Using VASP 6.6.1 with SCAN+rVV10, the band gap and lattice parameter a were calculated for 6 crystals with the zinc-blende structure. The table below shows what came out. The mean atomic mass is not a result of the calculations. It follows directly from the chemical formula.

```
crystal  mean atomic mass (u)  band gap (eV)  a (Å)
TiN                      30.9           0.00  4.575
ZnS                      48.7           2.70  5.359
AsS                      53.5           0.00  5.866
CdS                      72.2           1.46  5.849
CdSe                     95.7           0.92  6.102
ZnTe                     96.5           1.66  6.058
```

The crystal with the largest lattice parameter a is CdSe (6.102 Å), and the one with the smallest lattice parameter a is TiN (4.575 Å). In this table, a larger lattice parameter a mostly comes with a higher mean atomic mass. We should read this as a tendency, since not every pair of crystals follows it. One exception is given by AsS and CdS, with values of lattice parameter a of 5.866 Å and 5.849 Å and values of mean atomic mass of 53.5 u and 72.2 u. Here the crystal with the larger lattice parameter a, AsS, has the lower mean atomic mass.